## Density and volume per atom of crystals of four elements

In this section we look at 11 crystals of four elements, whose density and volume per atom were calculated with r2SCAN in VASP and are given in the table below. The mean atomic mass listed in the table follows from the formula of each crystal and does not depend on the calculations.

```
crystal               density (g/cm³)  mean atomic mass (u)  volume per atom (Å³)
MgGe2SnN4 (Cm)                    5.3                 43.04                13.439
AlGaIn4Sb6 (Cm)                   5.4                107.21                33.131
Sc2AlInN4 (Pmm2)                  5.4                 35.97                11.061
CdMoSiO6 (P312)                   5.4                 36.94                11.279
Al2In4PN5 (P3m1)                  5.5                 51.19                15.370
Ga2Cu2Te3S (C2)                   5.7                 85.17                24.914
In4BiSbP2 (Pmm2)                  5.7                106.50                30.912
TaNbAl2O8 (Cmmm)                  6.1                 37.98                10.318
Ca2TaInO6 (I4/m)                  6.1                 47.19                12.774
Ba4CaSn5O15 (P4/mmm)              6.8                 56.92                13.914
HgSnTeSe (Pm)                     7.7                131.47                28.426
```

We can see a general tendency here: where the volume per atom is larger, the mean atomic mass is mostly higher as well. MgGe2SnN4 is one case that doesn't fit. Its volume per atom of 13.439 Å³ is larger than the 12.774 Å³ of Ca2TaInO6. Its mean atomic mass of 43.04 u is lower than the 47.19 u of Ca2TaInO6. Splitting the table into the 4 crystals that contain oxygen and those that do not, we find mean values of the volume per atom of 12.071 Å³ and 22.465 Å³ respectively.